We calculated the effective electron mass and band gap for 6 crystals of space group P2/m that contain sulfur using rev-vdW-DF2 in VASP 6.6.1, and the results are gathered in the table.

| crystal | electron mass (mₑ) | band gap (eV) |
|---|---|---|
| ZrPtS4 | 0.4 | 0.588 |
| HfSeS | 0.4 | 0.418 |
| HfPtS4 | 0.4 | 0.665 |
| PtSnS4 | 0.6 | 0.783 |
| HfPt2SnS8 | 0.5 | 0.704 |
| ZrSeS | 0.4 | 0.301 |

At 0.783 eV, PtSnS4 tops the table in band gap, while ZrSeS sits at the bottom with 0.301 eV. As a rough rule in this set, the larger the effective electron mass, the larger the band gap, with some pairs breaking the pattern.